Ionisation energy and electron affinity of films with (11-20) faces that contain phosphorus from calculation

We calculate the ionisation energy and electron affinity of 11 films with (11-20) faces that contain phosphorus with PBE, using GPAW, and collect the results in the table below.

| crystal | crystal structure | film | ionisation energy (eV) | electron affinity (eV) |
|---|---|---|---|---|
| K4BeAsP(11-20) | R3m | 14.2 Å | 2.7 | 2.30 |
| K4ZnP2(11-20) | R-3m | 14.1 Å | 2.8 | 2.31 |
| SrCuP(11-20) | P6_3/mmc | 8.3 Å | 3.3 | 2.66 |
| BaAl2P2(11-20) | P6_3/mmc | 7.9 Å | 3.2 | 2.70 |
| Pb2PF(11-20) | R-3m | 4.2 Å | 4.1 | 2.99 |
| BaCd2P2(11-20) | P-3m1 | 8.9 Å | 3.9 | 3.15 |
| AlInSbP(11-20) | R3m | 4.3 Å | 5.4 | 3.71 |
| Al2GaP3(11-20) | P3m1 | 3.9 Å | 5.9 | 3.76 |
| Hg2PBr(11-20) | R3m | 6.5 Å | 5.7 | 3.91 |
| Zn2Si2BiAsP2(11-20) | – | 8 Å, Bi at the surface | 4.1 | 4.05 |
| AlGa2SbP2(11-20) | P3m1 | 6.1 Å | 5.0 | 4.66 |

AlGa2SbP2(11-20) has the largest electron affinity in the table, 4.66 eV, and K4BeAsP(11-20) has the smallest, 2.30 eV. You can see a tendency for the electron affinity to be larger where the ionisation energy is higher. Compare Al2GaP3(11-20) and AlGa2SbP2(11-20): the ionisation energy is 5.9 eV for Al2GaP3(11-20) and 5.0 eV for AlGa2SbP2(11-20), while the electron affinity is 3.76 eV and 4.66 eV. So Al2GaP3(11-20) has the higher ionisation energy but a smaller electron affinity. AlInSbP(11-20) and Zn2Si2BiAsP2(11-20) also break the trend: AlInSbP(11-20) has the higher ionisation energy (5.4 eV against 4.1 eV), yet its electron affinity is smaller (3.71 eV against 4.05 eV).